Computed band gaps for crystals that contain tellurium

We calculated the band gaps of 14 crystals that contain tellurium using HSE06 as implemented in the unnamed code, and the results are collected in the following table. The geometries were taken from earlier relaxations performed with r2SCAN. The mean atomic mass given in the table follows from the composition alone and does not depend on the calculations.

| crystal | structure | mean atomic mass (u) | band gap (eV) |
|---|---|---|---|
| HgPb2Te2Se | I4/mmm | 158 | 0.0 |
| HfTe | NiAs type | 153 | 0.0 |
| Cd2Hg2Te3Se | P3m1 | 136 | 0.2 |
| SnPb3Te2S2 | P4/mmm | 132 | 0.2 |
| AuPd2Te6 | P-31m | 131 | 0.0 |
| Sb3Te2 | R-3m | 124 | 0.0 |
| In3SbTe2 | Immm | 120 | 0.0 |
| ZnCd5Te6 | P3m1 | 116 | 1.6 |
| Ga2CuAgTe3Se | Pc | 97 | 0.3 |
| GaIn3Te2S4 | Cm | 80 | 2.5 |
| Ca4TeSe3 | Pm-3m | 66 | 2.8 |
| Cu2GeTeS2 | Imm2 | 65 | 1.0 |
| Mg2TeSe | I-42d | 64 | 3.2 |
| TeSO6 | R-3 | 32 | 3.0 |

A smaller band gap is mostly found in crystals whose mean atomic mass is higher. This trend does not hold for every pair, however. Of Cd2Hg2Te3Se and In3SbTe2, Cd2Hg2Te3Se has the higher mean atomic mass (136 u against 120 u), yet its band gap (0.2 eV) is larger than that of In3SbTe2 (0.0 eV). The mean atomic mass of Ca4TeSe3 (66 u) is close to that of Cu2GeTeS2 (65 u), yet the two differ markedly in band gap, with 2.8 eV against 1.0 eV.

It should be kept in mind that calculations of this kind leave open whether every one of these crystals can be made, as some exist only on paper.